Using FLEUR with PBE, we computed the Fermi velocity and density of states near the Fermi level for a set of 12 crystals of space group P2/m, listed in the table that follows. The mean atomic mass listed for each crystal is fixed by its formula and is not an outcome of the calculations.

```
crystal,mean Fermi velocity (×10⁵ m/s),mean atomic mass (u),DOS within 0.2 eV of the Fermi level (states/eV per atom)
Fe2CoNi,2.8,57,0.93
AlCu2Ag,9.0,65,0.30
Al3Pt,6.5,69,0.28
NiCu2Ag,4.8,73,0.54
CoCu2Ag,2.9,73,0.85
Fe2NiAu,3.4,92,0.86
Ni3Pt,2.8,93,1.40
Cu2AgIr,3.8,107,0.75
Ag3Pt,8.1,130,0.35
W3Mo,7.3,162,0.50
TaW3,7.6,183,0.35
PtIr3,4.7,193,1.28
```

Of all the crystals, 4 contain nickel. Their mean Fermi velocity is 3.4 ×10⁵ m/s, against 6.2 ×10⁵ m/s for the remaining ones. As a rule, though not without exceptions, a crystal with a higher density of states near the Fermi level in this table has a lower Fermi velocity. Compare PtIr3 with CoCu2Ag: the density of states near the Fermi level is higher for PtIr3 (1.28 states/eV per atom against 0.85 states/eV per atom), while the Fermi velocity is higher (4.7 ×10⁵ m/s against 2.9 ×10⁵ m/s).